Here are 7 films that contain sulfur, each with its mean nearest-neighbour distance and minimum direct gap as calculated by PBE. The calculations were run in GPAW 26.7.0.

| crystal | crystal structure | film | mean nearest-neighbour distance (Å) | minimum direct gap (eV) |
|---|---|---|---|---|
| Na2S(010) | Pnma | 8.6 Å | 2.709 | 1.896 |
| Cd4SeS3(010) | Cm | 10.6 Å | 2.532 | 1.601 |
| ScInS3(010) | Cm | 7.6 Å | 2.461 | 1.506 |
| Pb5SeS4(010) | C2/m | 8.6 Å | 2.763 | 1.401 |
| LiGaS2(110) | I-42d | 10.0 Å | 2.304 | 2.731 |
| Li2S(110) | antifluorite | 4.0 Å | 2.383 | 3.454 |
| CdZnS2(11-20) | R3m | 4.0 Å | 2.325 | 2.373 |

There is a general tendency in the table for a larger minimum direct gap to go along with a smaller mean nearest-neighbour distance. Compare Na2S(010) and ScInS3(010): the minimum direct gap is larger for Na2S(010) (1.896 eV, against 1.506 eV), while the mean nearest-neighbour distance is larger (2.709 Å, against 2.461 Å). No crystal here exceeds Li2S(110) in minimum direct gap, which reaches 3.454 eV, and none falls below Pb5SeS4(010), at 1.401 eV.